## Calculated density and volume per atom of crystals of space group P3m1 that contain molybdenum

For 8 crystals of space group P3m1 that contain molybdenum, the density and volume per atom given here were obtained from PBE calculations carried out with GPAW. Unlike the other columns, the mean atomic mass is derived from the formula rather than calculated. With PBE, calculated volumes are usually a little too large, so the densities are a little too low.

```
crystal,mean atomic mass (u),density (g/cm³),volume per atom (Å³)
TaNbMo,123.27,11.857,17.26
Nb3W2Mo,123.72,12.192,16.85
TiMoSi,57.30,5.917,16.08
CuAgIrMo,114.90,12.588,15.16
TaMoN2,76.23,10.019,12.63
Ta2NbCo8Mo,85.19,11.211,12.62
Nb2MoCN2,53.63,8.286,10.75
Ti2CrMo5N8,46.22,7.864,9.76
```

The mean atomic mass and the volume per atom tend to rise together: where the mean atomic mass is higher, the volume per atom is mostly larger too. The tendency does not hold for every pair. Ta2NbCo8Mo has the higher mean atomic mass (85.19 u against 57.30 u for TiMoSi), yet its volume per atom of 12.62 Å³ is smaller than that of TiMoSi, at 16.08 Å³.